We look at 14 crystals of space group Imm2 that contain arsenic. The table gives their volume per atom and formation energy. The values were calculated in VASP 6.6.1 with PBEsol. The mean atomic mass needs no calculation of the crystal. The formula is enough.

| crystal | volume per atom (Å³) | formation energy (eV/atom) | mean atomic mass (u) |
|---|---|---|---|
| Cs2Al2As2O7 | 18.784 | -2.19 | 44.7 |
| Ta2Nb4AsP5 | 15.778 | -1.01 | 80.3 |
| Al5As3P2 | 21.898 | -0.49 | 42.2 |
| Ga7As2P3N2 | 17.913 | -0.24 | 54.2 |
| Al3BiAsP | 24.652 | -0.23 | 66.0 |
| Ga8As2PN5 | 14.884 | -0.21 | 50.5 |
| GaIn4As5 | 27.080 | -0.21 | 90.4 |
| Ga2In3SbAs4 | 27.143 | -0.18 | 90.5 |
| GaIn4SbAs4 | 28.270 | -0.18 | 95.0 |
| AlIn2Sb2As | 30.444 | -0.13 | 95.8 |
| In3BiAsP | 30.162 | -0.06 | 109.9 |
| In3As2N | 23.206 | -0.04 | 84.7 |
| BiAs3Te4Se2 | 26.061 | 0.04 | 110.2 |
| Ga2Sb3AsN4 | 16.782 | 0.14 | 63.6 |

Of all the crystals, AlIn2Sb2As has the largest volume per atom. It is 30.444 Å³. At the other end stands Ga8As2PN5, with 14.884 Å³. There is a trend. A higher mean atomic mass tends to go with a larger volume per atom. Ta2Nb4AsP5 has a higher mean atomic mass than Al5As3P2 (80.3 u against 42.2 u). Yet its volume per atom is smaller: 15.778 Å³ against 21.898 Å³. Another exception is BiAs3Te4Se2 compared with GaIn4SbAs4. Its mean atomic mass is higher: 110.2 u, while GaIn4SbAs4 has 95.0 u. Still, its volume per atom of 26.061 Å³ is smaller than the 28.270 Å³ of GaIn4SbAs4.